### Maximum atomic spin moment and maximum gap near the Fermi level for point defects in crystals that contain oxygen

Below are the maximum atomic spin moment and maximum gap near the Fermi level of 6 point defects in crystals that contain oxygen. These were computed, not measured. We used HSE06@PBE as run in GPAW 26.7.0. Before these calculations, the structures were relaxed with PBE.

```
crystal	crystal structure	defect	max. spin moment of an atom (μB)	max. gap near the Fermi level (eV)
Al2O3	R-3c	Si-doped, cell of 40 atoms	0.358	5.08
HfO2	Pca2_1	N-doped, cell of 24 atoms	0.264	2.84
MgBe3O4	Cm	Be vacancy (site 3 of 3), cell of 31 atoms	0.342	4.11
LaYTa2O8	P2	12.5% Cl	0.597	4.63
WMoPb2O8	I-4	Ga-doped, cell of 24 atoms	0.333	1.52
YAlO3	R3	8.33% P	0.263	2.49
```

The maximum gap near the Fermi level was largest for Si-doped Al2O3 (5.08 eV) and smallest for Ga-doped WMoPb2O8 (1.52 eV). A larger maximum gap near the Fermi level generally went with a larger maximum atomic spin moment. This was a tendency, not a strict rule. The tendency failed for Si-doped Al2O3 and LaYTa2O8 with 12.5% Cl. Si-doped Al2O3 had a larger maximum gap near the Fermi level (5.08 eV against 4.63 eV). But its maximum atomic spin moment of 0.358 μB was smaller than the 0.597 μB of LaYTa2O8 with 12.5% Cl.